## Sheets that contain nitrogen, band gap and ionisation energy from calculation

The table lists the calculated band gap and ionisation energy of 13 sheets that contain nitrogen, obtained with rev-vdW-DF2 in Quantum ESPRESSO 7.5.

| crystal | form | band gap (eV) | ionisation energy (eV) |
|---|---|---|---|
| Ge2IN | single layer | 0.88 | 5.31 |
| B3P2N | single layer | 0.92 | 4.54 |
| Ge2NCl | 2 layers | 0.96 | 5.77 |
| FeTe2C2N2 | single layer | 0.97 | 4.62 |
| Ge2BrN | single layer | 1.10 | 5.60 |
| AsN | 3 layers | 1.45 | 5.09 |
| AlPN2 | 2 layers | 1.51 | 5.93 |
| MoSiH4N2 | 2 layers | 1.73 | 6.48 |
| ZrNCl | single layer | 1.91 | 6.87 |
| InB2N3 | 3 layers | 2.08 | 5.62 |
| LiH2NO3 | single layer | 2.54 | 6.39 |
| SnH4N2F2 | single layer | 3.46 | 6.23 |
| BN | turned 180°, B over a hollow | 4.15 | 5.83 |

Ge2IN has the smallest band gap (0.88 eV), and BN the largest (4.15 eV). A larger band gap tends to go with a higher ionisation energy. BN departs from this: its band gap is larger than that of MoSiH4N2 (4.15 eV against 1.73 eV), yet its ionisation energy is lower (5.83 eV against 6.48 eV). Averaged over the 3 crystals that contain germanium, the band gap is 0.98 eV, compared with 2.07 eV for the rest.